Using VASP 6.6.1 with PBEsol, I obtained formation energy, bulk modulus, minimum direct gap and shear modulus for 12 crystals that contain titanium. These are listed in the table.

```
crystal          structure  formation energy (eV/atom)  bulk modulus (GPa)  minimum direct gap (eV)  shear modulus (GPa)
TiSi5N8              F-43m                      -1.154                 286                      3.2               178.97
TiGeO4                Pmmm                      -2.459                 225                      1.4               118.50
KLaTi2O6             Fm-3m                      -3.131                 193                      1.7               113.27
TiCoP         half-Heusler                      -1.099                 201                      2.2               110.97
HfTiCd2O6               R3                      -2.464                 179                      2.4                75.12
MgTiIn2N4            P-6m2                      -0.495                 152                      0.5                50.58
TiSnPb2O6            Fm-3m                      -1.936                 176                      2.6                48.45
Li2TiWO6                R3                      -2.549                  94                      3.6                44.95
Ti2SiGeN4O2             P1                      -1.523                  94                      2.6                41.13
HfTiSe4             P2_1/m                      -1.126                  71                      0.3                31.56
Rb2NaTi2AgO6            C2                      -2.267                  69                      2.4                14.87
CsTiTlH6              P3m1                       0.038                  18                      1.6                11.06
```

Crystals with a higher shear modulus mostly have a higher bulk modulus as well. An exception is KLaTi2O6: its shear modulus (113.27 GPa) is higher than that of TiCoP (110.97 GPa), yet its bulk modulus (193 GPa) is lower than that of TiCoP (201 GPa). Of all the crystals, TiSi5N8 has the highest bulk modulus, at 286 GPa, and CsTiTlH6 has the lowest, at 18 GPa.